## Volume per atom and density for a set of crystals of three elements

Table contents: volume per atom and density of 15 crystals of three elements, from PBEsol calculations performed with Quantum ESPRESSO.

```
crystal          volume per atom (Å³)  density (g/cm³)
V2CoO6 (C2/m)                   12.39              3.8
CsW3O9 (P6/mmm)                 14.03              7.5
TaVS5 (I4mm)                    30.88              3.0
Y2Mn2O7 (Fd-3m)                 10.88              5.5
Li2HfO3 (C2/c)                   9.77              6.8
Cu6RhIr (P-6m2)                 12.02             11.7
ScVB2 (P2_1/m)                  10.71              4.6
SiGeO4 (P312)                   16.57              2.8
Zn4S3O (Pm-3m)                  14.34              5.4
In2AsP (Cm)                     26.71              5.2
K2BrF (P4/mmm)                  28.53              2.6
ScGa3O6 (P-3m1)                 10.62              5.5
RbKS3 (Cmc2_1)                  27.36              2.7
Ti2SnO6 (C222)                  20.83              2.7
NbTeF2 (P4/mmm)                 21.99              4.9
```

The volume per atom ranges from 9.77 Å³ for Li2HfO3 to 30.88 Å³ for TaVS5. A higher density is mostly accompanied by a smaller volume per atom. For CsW3O9 and ScVB2 the trend does not hold: CsW3O9 has the higher density (7.5 g/cm³, 4.6 g/cm³ for ScVB2), and its volume per atom of 14.03 Å³ is larger than the 10.71 Å³ of ScVB2. Although CsW3O9 has the larger volume per atom, it is denser than ScVB2 because its atoms are heavier on average (64 u against 29 u). Density being the mean atomic mass over the volume per atom, the mass difference outweighs the volume difference. A further deviation occurs for Cu6RhIr and ScGa3O6. With density values of 11.7 g/cm³ and 5.5 g/cm³, Cu6RhIr has the higher density, yet its volume per atom (12.02 Å³) is larger than that of ScGa3O6 (10.62 Å³). The higher density of Cu6RhIr, despite its larger volume per atom, results from its heavier atoms: the mean atomic mass is 85 u for Cu6RhIr against 35 u for ScGa3O6. Since density is mean atomic mass divided by volume per atom, this accounts for the difference. For the subset of 8 crystals that contain oxygen, the mean volume per atom is 13.68 Å³. For the remaining crystals it is 22.60 Å³.